We look at 7 crystals that contain nitrogen in this table. The volume per atom, density and density of states near the Fermi level were calculated with LDA, using VASP 6.6.1.

\begin{tabular}{lrrr}
\hline
crystal & volume per atom (Å³) & density (g/cm³) & DOS within 0.2 eV of the Fermi level (states/eV per atom) \\
\hline
WMoN2 (P6\_3/mmc) & 9.79 & 13.057 & 0.34 \\
V2W3C2N3 (Pm) & 9.39 & 12.719 & 0.20 \\
TaNbVN3 (P3m1) & 9.79 & 10.365 & 0.13 \\
TaNb3C2N2 (Cm) & 12.38 & 8.582 & 0.43 \\
NbVCN (Pmm2) & 11.15 & 6.322 & 0.50 \\
Cu2IN (I-4m2) & 18.72 & 5.944 & 0.68 \\
ZrSeSN2 (I-4m2) & 15.38 & 4.973 & 0.51 \\
\hline
\end{tabular}

Of all crystals here, WMoN2 has the highest density: 13.057 g/cm³. ZrSeSN2 has the lowest density: 4.973 g/cm³. Crystals with a higher density tend to have a smaller volume per atom. Take WMoN2 and V2W3C2N3. The density of WMoN2 is higher, 13.057 g/cm³ against 12.719 g/cm³. But its volume per atom is larger, 9.79 Å³ against 9.39 Å³. Keep in mind that LDA tends to give slightly too small volumes. That makes the densities slightly too high.